Calculated surface energy and mean nearest-neighbour distance of films that contain silicon

The surface energy and mean nearest-neighbour distance of 11 films that contain silicon are listed in the table below. All values were calculated at the LDA level with VASP.

```
crystal         crystal structure    film  surface energy (J/m²)  mean nearest-neighbour distance (Å)
SiO2(001)                P4_32_12  15.5 Å                   2.29                                 1.60
ZrTiSi4(010)                 Amm2   7.1 Å                   2.23                                 2.48
MnCo2Si(110)              Heusler   7.8 Å                   2.54                                 2.33
Si2N2O(010)                Cmc2_1   8.2 Å                   2.36                                 1.64
NaAlSi(100)                P4/nmm   8.1 Å                   0.75                                 2.66
WSi2(110)                  I4/mmm   9.0 Å                   2.58                                 2.51
Mg4SiGe(101)               P4/mmm  14.5 Å                   0.69                                 2.69
TiVCo2Si2(010)             P2_1/m   7.2 Å                   3.21                                 2.28
PdPtSi2(010)               P2_1/m   7.1 Å                   1.79                                 2.37
PtSi(010)                    Pnma   7.2 Å                   1.80                                 2.36
Mg2PtSi(10-10)           P6_3/mmc  11.0 Å                   1.61                                 2.54
```

A higher surface energy is generally accompanied by a smaller mean nearest-neighbour distance, although the trend is not strict. A deviation is observed for WSi2(110) compared with SiO2(001). Its surface energy is higher (2.58 J/m² against 2.29 J/m²), but its mean nearest-neighbour distance (2.51 Å) is larger than that of SiO2(001) (1.60 Å). The surface energy ranges from 0.69 J/m² for Mg4SiGe(101) to 3.21 J/m² for TiVCo2Si2(010).